Calculated values only: band gaps of 11 crystals of space group Amm2, obtained with GPAW with local orbitals at the PBEsol level. Unlike the other columns, the mean atomic mass needs no calculation, only the formula.

\begin{tabular}{lrr}
\hline
crystal & band gap (eV) & mean atomic mass (u) \\
\hline
Li5PS4Cl2 & 2.72 & 22.1 \\
WMoS6 & 0.00 & 59.0 \\
In2Ag2Te3Se & 0.00 & 113.4 \\
Ga3InAs4 & 0.00 & 78.0 \\
Ag5PS4Cl2 & 1.34 & 64.1 \\
BaTiO3 & 2.04 & 46.6 \\
WMoO6 & 1.08 & 47.0 \\
Cu5PS4Cl2 & 1.13 & 45.7 \\
ScNbPb2O6 & 2.51 & 64.8 \\
Ga3InSb4 & 0.00 & 101.4 \\
WMoSe6 & 0.00 & 94.2 \\
\hline
\end{tabular}

Crystals with a higher mean atomic mass mostly have a smaller band gap, though not in every case. Not every pair fits. ScNbPb2O6 has 64.8 u for the mean atomic mass and WMoO6 has 47.0 u, but the band gap of ScNbPb2O6 (2.51 eV) is larger than that of WMoO6 (1.08 eV). The 3 crystals that contain indium have a mean band gap of 0.00 eV. The others average 1.35 eV. Compare Ag5PS4Cl2 and ScNbPb2O6. Their mean atomic masses almost match (64.1 u, 64.8 u), while their band gaps differ clearly (1.34 eV, 2.51 eV).